### Crystals of space group I4/mmm: mean nearest-neighbour distance and density

16 crystals of space group I4/mmm were calculated with WC in GPAW. The table gives their mean nearest-neighbour distance and density.

```
crystal    mean nearest-neighbour distance (Å)  density (g/cm³)
K4Br2O                                    2.77            2.549
K2Na2Br2O                                 2.50            2.562
Na4Br2O                                   2.45            2.940
Cu2CN2                                    1.58            4.621
Sc2SeO2                                   2.27            4.625
Sr2ZnN2                                   2.10            4.803
Al2Fe                                     2.48            4.832
Cs2PdI6                                   2.99            5.344
CaFe2As2                                  2.46            6.263
SrNi2Ge2                                  2.53            6.667
In                                        3.23            7.469
LaCu2Ge2                                  2.60            7.703
LaFe2As2                                  2.48            7.863
TaAl2Cu                                   2.67            8.130
Fe                                        2.41            8.951
Ni                                        2.45            9.347
```

No clear relation between mean nearest-neighbour distance and density appears in this table. The mean nearest-neighbour distance ranges from 1.58 Å for Cu2CN2 to 3.23 Å for In.